Table of density of states at the Fermi level and mean nearest-neighbour distance for crystals of three elements

The table lists density of states at the Fermi level and mean nearest-neighbour distance for 9 crystals of three elements, calculated at the LDA level with VASP. Values of mean atomic mass come from the chemical formula rather than from the calculations.

| crystal | structure | DOS at the Fermi level (states/eV per atom) | mean atomic mass (u) | mean nearest-neighbour distance (Å) |
|---|---|---|---|---|
| TaNbSb2 | Imm2 | 0.112 | 129.3 | 2.7586 |
| PtRh2Ru3 | P3m1 | 1.158 | 117.4 | 2.6075 |
| Fe3RuSn4 | R3 | 0.869 | 92.9 | 2.5785 |
| BaFe2As2 | I4/mmm | 0.552 | 79.8 | 2.4860 |
| CuPb2H6 | I4/mmm | 0.144 | 53.8 | 1.9716 |
| Al2NiRu | P4/mmm | 0.339 | 53.4 | 2.5138 |
| MgPb2H6 | I4/mmm | 0.089 | 49.4 | 2.0798 |
| Fe3NiC | Pm-3m | 0.951 | 47.6 | 1.9849 |
| SrNbO3 | cubic perovskite | 0.233 | 45.7 | 2.1597 |

Knowing the density of states at the Fermi level of a crystal here says little about its mean nearest-neighbour distance. For the 3 crystals that contain iron, the mean density of states at the Fermi level comes to 0.791 states/eV per atom, while the other crystals give 0.346 states/eV per atom.